### Table of crystals that contain silicon with elastic constant C12 and density

For 9 crystals that contain silicon I ran MACE-MPA-0+D3(BJ) calculations in MACE. The table gives the resulting elastic constant C12 and density.

```
crystal             C12 (GPa)  density (g/cm³)
SiO2 (R32)               30.7             2.07
Li2HgSiTe4 (I-42m)       26.7             5.30
Ti2Pt2SiGe (R3m)        147.3             9.53
Cd2SiSnO6 (R3)          139.1             6.55
ZrHfTiSiSe8 (I-4)       106.5             6.16
HfSi5N8 (R-3m)          139.0             5.61
Hf3SiO8 (P-43m)         163.1             9.18
Hf3Si3N8 (R3)           111.3             7.67
ZrSiSe (P4/nmm)          94.7             6.16
```

The density is highest for Ti2Pt2SiGe, with 9.53 g/cm³, and lowest for SiO2, with 2.07 g/cm³. Where the density is higher, the elastic constant C12 is mostly higher as well. ZrHfTiSiSe8 and HfSi5N8 go against this. ZrHfTiSiSe8 has the higher density (6.16 g/cm³ against 5.61 g/cm³), yet its elastic constant C12 is lower: 106.5 GPa against 139.0 GPa.